### Mean nearest-neighbour distance, ionisation energy and electron affinity for a set of films with (100) faces that contain oxygen

For this exercise we computed the mean nearest-neighbour distance, ionisation energy and electron affinity of 9 films with (100) faces that contain oxygen with r2SCAN, using the unnamed code, and collected the results in the following table.

```
crystal         crystal structure                    film  mean nearest-neighbour distance (Å)  ionisation energy (eV)  electron affinity (eV)
Sr2HfSnO6(100)               I4/m                  11.5 Å                               2.1177                   6.304                    2.99
LiLaTiO4(100)              P4/nmm                   9.4 Å                               2.0165                   5.156                    2.44
KAg2AsO4(100)               I-42m                  11.8 Å                               1.9686                   5.466                    4.47
HfTiO4(100)                     –  12 Å, O at the surface                               1.8942                   7.529                    3.60
ZnAlNO(100)                Pca2_1                   8.2 Å                               1.8133                   5.697                    3.46
SiO2(100)                  rutile                  10.6 Å                               1.7327                   9.007                    3.38
V2O5(100)                    Pmmn                   5.3 Å                               1.6634                   8.664                    5.84
HgSO4(100)                 Pmn2_1                   6.6 Å                               1.6069                   7.759                    5.69
CO2(100)                 P4_12_12                   6.0 Å                               1.2875                   8.985                    3.53
```

- Crystals with a larger mean nearest-neighbour distance tend to have a lower ionisation energy.
- Not every pair follows the trend. Compare Sr2HfSnO6(100) and KAg2AsO4(100): the mean nearest-neighbour distance is 2.1177 Å for Sr2HfSnO6(100) and 1.9686 Å for KAg2AsO4(100), while the ionisation energy is 6.304 eV and 5.466 eV, so here the ionisation energy is higher for the crystal whose mean nearest-neighbour distance is larger.
- As for the ionisation energy, the two ends of the range are marked by SiO2(100) with 9.007 eV and by LiLaTiO4(100) with 5.156 eV.